Here are calculated elastic constant C33 and band gap for 11 crystals of two elements. The calculations were done with optB88-vdW in VASP 6.6.1.

<table>
<tr><th>crystal</th><th>structure</th><th>C33 (GPa)</th><th>band gap (eV)</th></tr>
<tr><td>BN</td><td>wurtzite</td><td>1016</td><td>5.40</td></tr>
<tr><td>BN</td><td>P-6m2</td><td>40</td><td>4.35</td></tr>
<tr><td>CS2</td><td>rutile</td><td>11</td><td>2.69</td></tr>
<tr><td>SiC</td><td>wurtzite</td><td>539</td><td>2.45</td></tr>
<tr><td>Se2C</td><td>rutile</td><td>9</td><td>2.04</td></tr>
<tr><td>AlN</td><td>P-6m2</td><td>34</td><td>1.96</td></tr>
<tr><td>SiGe</td><td>wurtzite</td><td>180</td><td>0.42</td></tr>
<tr><td>TiAl</td><td>P4/mmm</td><td>170</td><td>0.00</td></tr>
<tr><td>NbRe2</td><td>I4/mmm</td><td>452</td><td>0.00</td></tr>
<tr><td>NbMo2</td><td>I4/mmm</td><td>396</td><td>0.00</td></tr>
<tr><td>Al3Co2</td><td>P-3m1</td><td>289</td><td>0.00</td></tr>
</table>

Of all entries, BN (wurtzite) has the highest elastic constant C33, at 1016 GPa, and Se2C has the lowest, at 9 GPa. Knowing the elastic constant C33 of a crystal here tells you little about its band gap.